For 8 crystals of space group Pm, the density and formation energy listed here were calculated with r2SCAN+D3(BJ), using VASP 6.6.1. Mean atomic masses are taken from the formula rather than from the calculations.

\begin{tabular}{lrrr}
\hline
crystal & density (g/cm³) & mean atomic mass (u) & formation energy (eV/atom) \\
\hline
YTaSe3S3 & 5.68 & 75.37 & -1.1026 \\
W4Te5Se3 & 9.24 & 134.19 & -0.2343 \\
TaNbW2Se4S4 & 7.50 & 90.47 & -0.9421 \\
WMoSe2S2 & 7.24 & 83.64 & -0.8508 \\
Ta2W2Se7S & 8.64 & 109.54 & -0.7904 \\
BaPb3O4 & 8.85 & 102.87 & -1.7208 \\
VW3Te4S4 & 7.80 & 103.43 & -0.5132 \\
WMo3Te7Se & 7.93 & 120.32 & -0.2772 \\
\hline
\end{tabular}

Crystals with a higher formation energy mostly have a higher mean atomic mass as well. An exception appears with WMoSe2S2 and BaPb3O4. Although WMoSe2S2 has the higher formation energy (-0.8508 eV/atom against -1.7208 eV/atom), its mean atomic mass of 83.64 u is lower than the 102.87 u of BaPb3O4. On average, the formation energy is -0.3416 eV/atom for the 3 crystals that contain tellurium, against -1.0813 eV/atom for the rest.